Below are change in volume per atom, substitution energy and density of states near the Fermi level of 8 point defects in crystals that contain nitrogen. All values come from PBEsol calculations run in VASP.

```
crystal,crystal structure,defect,change in volume (%),substitution energy (eV),DOS within 0.4 eV of the Fermi level (states/eV per atom)
HfTi2N3,I4/mmm,"Pb-doped, cell of 30 atoms",3.58,8.840,0.39
ZrTiCN,R3m,"Ge-doped, cell of 32 atoms",3.56,3.249,0.35
HfNb2CN2,P-3m1,"Si-doped, cell of 24 atoms",4.78,3.020,0.35
Al3Ga3PN5,P3m1,"Zn-doped, cell of 36 atoms",0.30,2.118,0.04
TaN,P-62m,"C-doped, cell of 36 atoms",0.27,1.603,0.09
NbCrN,P4/nmm,"Ta-doped, cell of 24 atoms",0.00,0.026,0.39
ZrTi2N3,P-3m1,"Hf-doped, cell of 24 atoms",-0.30,-0.139,0.37
NbN,WC type,"Zr-doped, cell of 36 atoms",0.63,-0.262,0.19
```

The change in volume per atom and the substitution energy tend to rise together, with some exceptions. The comparison between Zr-doped NbN and C-doped TaN breaks the pattern. The change in volume per atom is 0.63 % for Zr-doped NbN and 0.27 % for C-doped TaN, but the substitution energy of Zr-doped NbN, -0.262 eV, is lower than the 1.603 eV found for C-doped TaN. The 3 crystals that contain titanium have a mean substitution energy of 3.983 eV. The others average 1.301 eV. For Pb-doped HfTi2N3 and Ge-doped ZrTiCN the change in volume per atom is close, 3.58 % against 3.56 %, while the substitution energy clearly differs, 8.840 eV against 3.249 eV. The defect energies assume neutral defects and atoms exchanged with the pure elements.